**Log entry, zinc-doped crystals: distance to the site's neighbours and change in volume per atom**

Below are calculated distance to the site's neighbours and change in volume per atom for 8 zinc-doped crystals. The method throughout is PBEsol, and the code is Quantum ESPRESSO 7.5.

<table>
<tr><th>crystal</th><th>crystal structure</th><th>defect</th><th>mean distance to neighbours (Å)</th><th>change in volume (%)</th></tr>
<tr><td>InN</td><td>zinc blende</td><td>Zn-doped, cell of 32 atoms</td><td>2.05</td><td>-1.55</td></tr>
<tr><td>HgCdSe2</td><td>P3m1</td><td>Zn-doped, cell of 32 atoms</td><td>2.48</td><td>-1.44</td></tr>
<tr><td>HgTe</td><td>zinc blende</td><td>Zn-doped, cell of 32 atoms</td><td>2.66</td><td>-1.32</td></tr>
<tr><td>Li2MgSi</td><td>P-43m</td><td>Zn-doped, cell of 32 atoms</td><td>2.59</td><td>-0.09</td></tr>
<tr><td>YAlPd</td><td>P-62m</td><td>Zn-doped, cell of 27 atoms</td><td>2.89</td><td>0.15</td></tr>
<tr><td>HgPtSn</td><td>half-Heusler</td><td>Zn-doped, cell of 24 atoms</td><td>2.78</td><td>0.34</td></tr>
<tr><td>Ni</td><td>fcc</td><td>Zn-doped, cell of 27 atoms</td><td>2.47</td><td>0.66</td></tr>
<tr><td>Ni3Pb2S2</td><td>R-3m</td><td>Zn-doped, cell of 28 atoms</td><td>2.25</td><td>1.91</td></tr>
</table>

Knowing the distance to the site's neighbours of a crystal here does not tell you much about its change in volume per atom.